**Crystals that contain silicon: band gap, effective hole mass, volume per atom and effective electron mass**

Listed here are 17 crystals that contain silicon together with their band gap, effective hole mass, volume per atom and effective electron mass. The calculations used PBEsol as implemented in VASP 6.6.1.

```
crystal                band gap (eV)  hole mass (mₑ)  volume per atom (Å³)  electron mass (mₑ)
SiSn2N4 (P2_1/m)                 1.1             1.7                 14.40                0.21
Sr2SiGeO6 (P4/mmm)               1.2             0.9                 10.39                0.24
CaAu2SiS4 (I222)                 0.9             0.5                 22.16                0.27
Si7GeC8 (F-43m)                  1.3             0.5                 10.54                0.31
Si2GeSnO8 (P-1)                  2.5             1.3                  9.23                0.31
Os2Si3 (P-4c2)                   0.7             0.3                 13.98                0.32
SiSnSe4 (C2)                     1.0             0.9                 30.60                0.37
Mg2ZnAl2Si3N8 (Pm)               2.1             1.0                 10.52                0.37
Hf3Si2Ge2SnO16 (Pmm2)            1.7             1.6                 10.47                0.40
ZnSiN2 (R-3m)                    2.2             0.7                  8.56                0.43
K8SiSn3O12 (Pm)                  2.3             3.3                 16.58                0.44
Hf2SiSnO8 (P-1)                  3.0             2.0                 11.08                0.48
SiGe2SnO8 (P3)                   2.9             2.7                 18.44                0.52
Ba3SrSi4N8 (Cm)                  2.8             0.8                 14.81                1.00
Zr2Si3GeO12 (P2)                 4.3             2.6                 15.06                1.01
YTaSiGeO8 (I-4m2)                3.5             2.5                 11.44                1.64
Mg2MoSiO7 (Cm)                   2.5             3.2                 11.98                3.96
```

Crystals with a larger band gap mostly have a larger effective electron mass as well. Si2GeSnO8 and Hf3Si2Ge2SnO16 go against this: Si2GeSnO8 has the larger band gap of the two (2.5 eV against 1.7 eV), yet its effective electron mass is smaller, 0.31 mₑ against 0.40 mₑ. The largest effective electron mass in the table belongs to Mg2MoSiO7, at 3.96 mₑ, and the smallest to SiSn2N4, at 0.21 mₑ. PBEsol usually gives band gaps smaller than those measured.